### Computed distance to the site's neighbours and gap between filled and empty levels for phosphorus-doped crystals that contain arsenic

Here are the distance to the site's neighbours and gap between filled and empty levels of 11 phosphorus-doped crystals that contain arsenic, as obtained from r2SCAN calculations with VASP 6.6.1.

```
crystal,crystal structure,defect,mean distance to neighbours (Å),gap between filled and empty levels (eV)
SrIn2As2,P6_3/mmc,"P-doped, cell of 30 atoms",2.653,0.09
NbAs,I4_1md,"P-doped, cell of 36 atoms",2.576,0.00
AlAs,zinc blende,"P-doped, cell of 54 atoms",2.524,0.28
AlIn2As3,I-4m2,"P-doped, cell of 30 atoms",2.492,0.83
Al4In3As7,R3m,"P-doped, cell of 42 atoms",2.432,1.20
Al3SbAs2,P3m1,"P-doped, cell of 24 atoms",2.395,1.19
Al5GaAs6,Pmm2,"P-doped, cell of 24 atoms",2.391,1.75
Al2Ga3As5,R3m,"P-doped, cell of 30 atoms",2.385,1.36
GaAs,wurtzite,"P-doped, cell of 36 atoms",2.384,1.03
ZnAlAsSe,R3m,"P-doped, cell of 28 atoms",2.314,0.00
Tl3AsSe3,R3m,"P-doped, cell of 28 atoms",2.260,0.20
```

Compare P-doped Al5GaAs6 and P-doped GaAs: almost equal in distance to the site's neighbours (2.391 Å vs. 2.384 Å), yet the gap between filled and empty levels differs clearly (1.75 eV vs. 1.03 eV). The gap between filled and empty levels does not follow the distance to the site's neighbours in any clear way across these crystals. For the 3 crystals that contain gallium, the mean gap between filled and empty levels comes to 1.38 eV, compared with 0.47 eV for all other entries.